The volume per atom and density of crystals that contain cadmium from calculation

For 9 crystals that contain cadmium, the volume per atom and density were computed at the Stillinger-Weber level with LAMMPS 22 Jul 2025. The values are given in the table. The column for mean atomic mass followed from the composition alone and did not depend on the calculations.

```
crystal             volume per atom (Å³)  mean atomic mass (u)  density (g/cm³)
CdS (zinc blende)                  24.83                 72.23             4.83
ZnCd3Se2S2 (Pm)                    24.89                 78.08             5.21
ZnCdSe2 (Pmn2_1)                   25.11                 83.93             5.55
Zn2Cd3TeSe4 (Cm)                   26.76                 91.15             5.66
Cd6Te3SeS2 (Cm)                    29.64                100.03             5.60
Cd6Te3Se2S (P31m)                  30.19                103.94             5.72
Cd3Hg2Se5 (I-4m2)                  27.87                113.33             6.75
ZnCd5Te6 (P31m)                    32.98                116.09             5.84
CdTe (zinc blende)                 34.43                120.00             5.79
```

Of the crystals listed, CdTe had the largest volume per atom (34.43 Å³) and CdS the smallest (24.83 Å³). Crystals with a larger volume per atom mostly showed a higher mean atomic mass as well. Against this tendency, the volume per atom of Cd6Te3SeS2 (29.64 Å³) exceeded that of Cd3Hg2Se5 (27.87 Å³), while the mean atomic mass of Cd6Te3SeS2, at 100.03 u, was lower than that of Cd3Hg2Se5, at 113.33 u. Averaged over the 5 crystals that contain tellurium, the volume per atom was 30.80 Å³. The remaining crystals averaged 25.68 Å³.